## Values of refractive index and Grüneisen parameter in crystals that contain fluorine

We computed the refractive index and Grüneisen parameter of 7 crystals that contain fluorine at the PBE level in Quantum ESPRESSO 7.5, and the table gathers the values.

```
crystal          structure  long-wavelength refractive index  Grüneisen parameter at 300 K
KZnF3     cubic perovskite                               1.5                          1.30
KMgF3     cubic perovskite                               1.4                          1.44
LiF              rock salt                               1.4                          1.80
CsCdF3    cubic perovskite                               1.6                          1.34
KF               rock salt                               1.4                          1.61
RbKMg2F6             Fm-3m                               1.5                          1.51
CsCaF3    cubic perovskite                               1.5                          1.34
```

Crystals with a larger Grüneisen parameter tend to have a lower refractive index, though not necessarily without exceptions. One departure concerns CsCdF3 and KZnF3. With 1.34, CsCdF3 has a larger Grüneisen parameter than KZnF3 with 1.30, but its refractive index is higher: 1.6 compared with 1.5. LiF has the largest Grüneisen parameter in the table, at 1.80, and KZnF3 has the smallest Grüneisen parameter, at 1.30.